# Point defects in crystals that contain carbon: outward shift of the neighbours, defect formation energy and maximum shift of a host atom

Here are outward shift of the neighbours, defect formation energy and maximum shift of a host atom for 12 point defects in crystals that contain carbon. None of these are measured. They were calculated with PET-OMat-S in UPET 0.3.1.

```
crystal,crystal structure,defect,mean outward shift of neighbours (Å),defect formation energy (eV),max. shift of a host atom (Å)
ZrHf2CN2,P3m1,"N vacancy (next to 6 Hf), cell of 23 atoms",0.0,3.60,0.047
HfTa2C3,P-3m1,"Ta vacancy (site 2 of 3), cell of 47 atoms",0.0,4.07,0.068
Ti2AlC,P6_3/mmc,"Ti-on-Al antisite, cell of 32 atoms",0.0,1.14,0.071
TaNbC2,P-6m2,"Nb vacancy, cell of 31 atoms",0.0,3.92,0.083
GaMo2C,P6_3/mmc,"C vacancy, cell of 31 atoms",-0.1,0.28,0.087
SiGe2C,P3m1,"Si-on-Ge antisite (next to 3 C and 1 Si), cell of 36 atoms",-0.1,-0.38,0.102
HfTiCN,R3m,"N vacancy, cell of 27 atoms",0.1,3.04,0.115
Ti3SiC2,P6_3/mmc,"Si vacancy, cell of 47 atoms",0.0,1.87,0.175
Si4SnC5,P3m1,"Sn vacancy, cell of 39 atoms",0.0,3.79,0.217
VWSi2C4,P3m1,"C vacancy (next to 3 Si and 1 V), cell of 31 atoms",-0.1,1.67,0.297
Si13C3,Pm,"Si vacancy (site 4 of 13), cell of 31 atoms",-0.4,1.45,0.454
Si3C,P3m1,"C vacancy, cell of 35 atoms",-0.2,-1.12,1.518
```

The Ta vacancy in HfTa2C3 has the highest defect formation energy, at 4.07 eV. The C vacancy in Si3C has the lowest, at -1.12 eV. As a rule, a larger outward shift of the neighbours comes with a higher defect formation energy. The rule is not strict. The N vacancy in HfTiCN and the Ta vacancy in HfTa2C3 are one exception. The outward shift of the neighbours of the N vacancy in HfTiCN is larger (0.1 Å against 0.0 Å). But its defect formation energy is lower (3.04 eV against 4.07 eV). The same happens with the Si-on-Ge antisite in SiGe2C and the Si vacancy in Si13C3. Here the Si-on-Ge antisite in SiGe2C has a larger outward shift of the neighbours of -0.1 Å, while the Si vacancy in Si13C3 has -0.4 Å. Still, the defect formation energy of the Si-on-Ge antisite in SiGe2C is lower: -0.38 eV, compared with 1.45 eV for the Si vacancy in Si13C3. The mean defect formation energy is 3.57 eV for the 3 crystals that contain hafnium, and 1.40 eV for the others.

The defect energies assume neutral defects. The reference for exchanged atoms is the pure elements.